# Effective hole mass and band gap for crystals of three elements

The table lists the effective hole mass and band gap of 6 crystals of three elements, calculated with MS2 in GPAW. Structural relaxation was done separately, with PBEsol. The mean atomic mass is not a calculated result. It follows from the formula.

```
crystal   structure  hole mass (mₑ)  band gap (eV)  mean atomic mass (u)
Al5InAs6       P3m1           0.293           1.18                 58.27
LiScS2         R-3m           0.541           1.90                 29.00
ScInN2          R3m           0.908           1.29                 46.95
Ge2N2O       Cmc2_1           1.406           3.14                 37.85
SiSn3C4       P-43m           0.502           1.75                 54.03
Al3GaO6          R3           1.805           5.19                 24.67
```

The mean atomic mass tends to be lower where the band gap is larger. This does not hold for Ge2N2O and LiScS2. The band gap of Ge2N2O, 3.14 eV, exceeds the 1.90 eV of LiScS2, but the mean atomic mass of Ge2N2O is higher: 37.85 u against 29.00 u. The band gap is largest for Al3GaO6 (5.19 eV) and smallest for Al5InAs6 (1.18 eV).